The following table contains calculated surface energy and minimum direct gap for 13 films with (010) faces. The calculations used PBE as implemented in VASP.

| crystal | crystal structure | film | surface energy (J/m²) | minimum direct gap (eV) |
|---|---|---|---|---|
| AlB2N3(010) | Cm | 6.6 Å | 1.365 | 2.2 |
| InCuTe2(010) | C2/m | 4.1 Å | 0.075 | 1.7 |
| TiGeO4(010) | Cmmm | 9.8 Å | 0.947 | 0.7 |
| Ba2PdO3(010) | Immm | 8.3 Å | 0.789 | 0.3 |
| BaF2(010) | Pnma | 8.2 Å | 0.426 | 5.8 |
| Mg3Zn2O5(010) | Immm | 8.6 Å | 0.762 | 2.4 |
| LiSbSe2(010) | Cm | 8.6 Å | 0.177 | 0.4 |
| Al2O3(010) | Pnnm | 19.4 Å | 1.565 | 3.2 |
| CaF2(010) | Pmc2_1 | 16.7 Å | 0.635 | 5.8 |
| Y2O3(010) | Pbcn | 11.6 Å | 1.377 | 2.9 |
| ScAlN2(010) | Cm | 15.2 Å | 1.577 | 2.5 |
| Al2GaInP4(010) | Cm | 7.9 Å | 0.733 | 1.7 |
| Al2GaInN4(010) | Cm | 4.9 Å | 1.744 | 1.0 |

The surface energy ranges from 0.075 J/m² for InCuTe2(010) to 1.744 J/m² for Al2GaInN4(010). For these crystals, the minimum direct gap and the surface energy appear unrelated. Among the crystals, the 3 that contain nitrogen average 1.562 J/m² in surface energy, against 0.749 J/m² for the remainder.